# Mean nearest-neighbour distance and density of crystals of two elements

Calculated mean nearest-neighbour distance and density for 12 crystals of two elements. Method: mBEEF. Code: VASP. Mean atomic mass here is a formula value, not an output of the runs.

| crystal | structure | mean nearest-neighbour distance (Å) | density (g/cm³) | mean atomic mass (u) |
|---|---|---|---|---|
| Rb2O | antifluorite | 2.967 | 3.858 | 62.31 |
| TiAu4 | I4/m | 2.775 | 16.857 | 167.15 |
| ZnSe | rock salt | 2.680 | 6.225 | 72.18 |
| HgSe | wurtzite | 2.677 | 7.831 | 139.78 |
| VMo3 | Immm | 2.677 | 9.517 | 84.70 |
| GaPt | CsCl type | 2.659 | 15.190 | 132.40 |
| Ta2Pt | I4/mcm | 2.656 | 18.179 | 185.66 |
| MnIr | P4/mmm | 2.617 | 15.701 | 123.58 |
| AlAs | zinc blende | 2.456 | 3.708 | 50.95 |
| FeCo | CsCl type | 2.454 | 8.375 | 57.39 |
| MgS | P4_2/mnm | 2.426 | 1.994 | 28.18 |
| NiSi2 | fluorite | 2.321 | 4.952 | 38.29 |

Ta2Pt has the highest density in the table, 18.179 g/cm³. MgS has the lowest, 1.994 g/cm³. Trend: higher density, higher mean atomic mass. It holds for most rows, not all. VMo3 is an exception with respect to HgSe. Its density is higher (9.517 g/cm³ against 7.831 g/cm³), but its mean atomic mass is lower (84.70 u against 139.78 u). Volume per atom: 29.639 Å³ for HgSe, 14.778 Å³ for VMo3. Density is mean atomic mass over volume per atom. So HgSe is less dense than VMo3, although its atoms are heavier.